Here we summarize r2SCAN calculations in VASP 6.6.1 of the maximum shift of a host atom, outward shift of the neighbours and defect formation energy for 7 point defects in crystals that contain oxygen.

| crystal | crystal structure | defect | max. shift of a host atom (Å) | mean outward shift of neighbours (Å) | defect formation energy (eV) |
|---|---|---|---|---|---|
| OsO2 | rutile | O vacancy, cell of 23 atoms | 0.080 | -0.1 | 4.692 |
| MgNiO2 | R-3m | O vacancy, cell of 27 atoms | 0.130 | 0.0 | 5.579 |
| Mg2Al3GaO8 | Cm | Ga-on-Al antisite (site 2 of 3), cell of 28 atoms | 0.068 | 0.1 | 3.481 |
| HfTi4Pb5O15 | Cm | Pb vacancy (site 4 of 5), cell of 24 atoms | 0.210 | 0.1 | 5.425 |
| MgZnO2 | P4/mmm | Zn vacancy, cell of 31 atoms | 0.139 | 0.1 | 4.311 |
| TiVO3 | R3c | Ti vacancy, cell of 39 atoms | 0.217 | 0.2 | 4.811 |
| Bi13O20 | I23 | Bi vacancy (4-fold site), cell of 32 atoms | 0.802 | 0.8 | 5.704 |

The maximum shift of a host atom spans from 0.068 Å for the Ga-on-Al antisite in Mg2Al3GaO8 to 0.802 Å for the Bi vacancy in Bi13O20. There is a tendency for the outward shift of the neighbours and the maximum shift of a host atom to rise together, so a larger outward shift of the neighbours usually comes with a larger maximum shift of a host atom. One exception is the Ga-on-Al antisite in Mg2Al3GaO8, with an outward shift of the neighbours of 0.1 Å and a maximum shift of a host atom of 0.068 Å, compared with the O vacancy in MgNiO2, with an outward shift of the neighbours of 0.0 Å and a maximum shift of a host atom of 0.130 Å. Its outward shift of the neighbours is larger, but its maximum shift of a host atom is smaller. Averaged over the 3 crystals that contain magnesium, the maximum shift of a host atom is 0.112 Å. For the rest of the table it is 0.327 Å.